The values below are calculated, not measured. They give the Young's modulus, minimum optical phonon frequency and Debye temperature of 9 crystals that contain vanadium, from MACE-MPA-0 runs in MACE.

| crystal | structure | Young's modulus (GPa) | min. optical phonon at Γ (cm⁻¹) | elastic Debye temperature (K) |
|---|---|---|---|---|
| VMoSi | half-Heusler | 64 | 196.75 | 259.0 |
| V8Au | I4/mmm | 135 | 92.56 | 346.3 |
| V7Ni | I4/mmm | 141 | 142.20 | 397.4 |
| Ti3VO6 | R3 | 158 | 128.19 | 543.7 |
| Hf2VRh | P4/mmm | 165 | 75.71 | 292.7 |
| HfNb2VSi8 | Imm2 | 212 | 94.83 | 502.4 |
| Hf2VIrO8 | Cmm2 | 214 | 92.92 | 449.1 |
| VSiGe | Fdd2 | 280 | 125.10 | 593.3 |
| VWN2 | Imm2 | 377 | 161.54 | 555.0 |

VMoSi has the highest minimum optical phonon frequency in the table, 196.75 cm⁻¹. Hf2VRh has the lowest, 75.71 cm⁻¹. We see no clear link between the minimum optical phonon frequency and the Debye temperature in these data. The minimum optical phonon frequency averages 87.82 cm⁻¹ over the 3 crystals that contain hafnium. Over the other crystals it averages 141.06 cm⁻¹.